For 9 crystals that contain platinum the degree of spin polarisation near the Fermi level, net spin moment per atom and density were computed with r2SCAN+rVV10, using the unnamed plane-wave code, and the results are listed below.

```
crystal,degree of spin polarisation (%),net moment per atom (μB),density (g/cm³)
Fe3Pt (Cu3Au type),78.3,2.3,11.6
Fe4Co3Pt (Im-3m),62.3,2.3,10.2
MnFe3Co2Pt2 (Pmmm),56.5,2.2,11.7
MnFe3Ni2Pt2 (Pmmm),46.7,1.9,11.8
Co3Pt (Cu3Au type),73.4,1.6,12.8
Fe2NiPt5 (I4/mmm),38.6,1.2,17.0
Fe2PdPt5 (I4/mmm),30.0,1.2,17.1
Ni3Pt (Cu3Au type),74.6,0.7,13.1
NiPt (P4/mmm),61.4,0.6,16.3
```

In most cases, a crystal whose net spin moment per atom is larger has a density that is lower. An example that does not fit is Fe2PdPt5 against NiPt: 1.2 μB against 0.6 μB in net spin moment per atom, but 17.1 g/cm³ against 16.3 g/cm³ in density, so the density of Fe2PdPt5 is higher.